Calculated density of states near the Fermi level and work function for 11 films with (10-11) faces. Method PBEsol, program VASP 6.6.1.

| crystal | crystal structure | film | DOS within 0.2 eV of the Fermi level (states/eV per atom) | work function (eV) |
|---|---|---|---|---|
| GeP3(10-11) | R-3m | 5.1 Å | 0.22 | 4.16 |
| Mo2O3(10-11) | – | 10 Å, O at the surface | 0.36 | 3.97 |
| MgAl2(10-11) | P-3m1 | 7.6 Å | 0.43 | 3.84 |
| Al4Cd(10-11) | R-3m | 10.0 Å | 0.45 | 4.06 |
| Ca2P(10-11) | R-3m | 7.1 Å | 0.45 | 2.79 |
| CrB2(10-11) | P6/mmm | 9.6 Å | 0.48 | 5.19 |
| Ti9N2O7(10-11) | – | 7 Å, N at the surface | 0.51 | 3.79 |
| Zr3O2(10-11) | – | 12 Å, Zr at the surface | 0.54 | 2.95 |
| LaCu2(10-11) | P6/mmm | 7.9 Å | 0.81 | 3.33 |
| Re(10-11) | hcp | 10.5 Å | 0.96 | 5.07 |
| IrRu(10-11) | P-3m1 | 9.1 Å | 1.26 | 5.05 |

The highest density of states near the Fermi level belongs to IrRu(10-11) (1.26 states/eV per atom) and the lowest to GeP3(10-11) (0.22 states/eV per atom). The table gives no clear link between work function and density of states near the Fermi level.